In the table that follows, 9 crystals of space group Immm are listed together with their volume per atom and product of resistivity and mean free path. These values were not measured but calculated, with PBEsol in VASP.

| crystal | volume per atom (Å³) | resistivity × mean free path (×10⁻¹⁶ Ω m²) |
|---|---|---|
| Y3As2P | 23.164 | 54.17 |
| ZnCd3 | 20.406 | 11.38 |
| NbPd2 | 15.230 | 8.15 |
| Nb2CoSi2 | 13.860 | 13.45 |
| Zr2HfN3 | 11.647 | 7.49 |
| ScHf2N3 | 11.237 | 9.06 |
| ZrTi2C3 | 10.903 | 27.79 |
| TiTa2C3 | 10.639 | 8.70 |
| NiW2B2 | 10.172 | 17.12 |

Of all the crystals listed, Y3As2P had the largest volume per atom and NiW2B2 the smallest. The values of the volume per atom were scattered without a clear pattern when set against the product of resistivity and mean free path.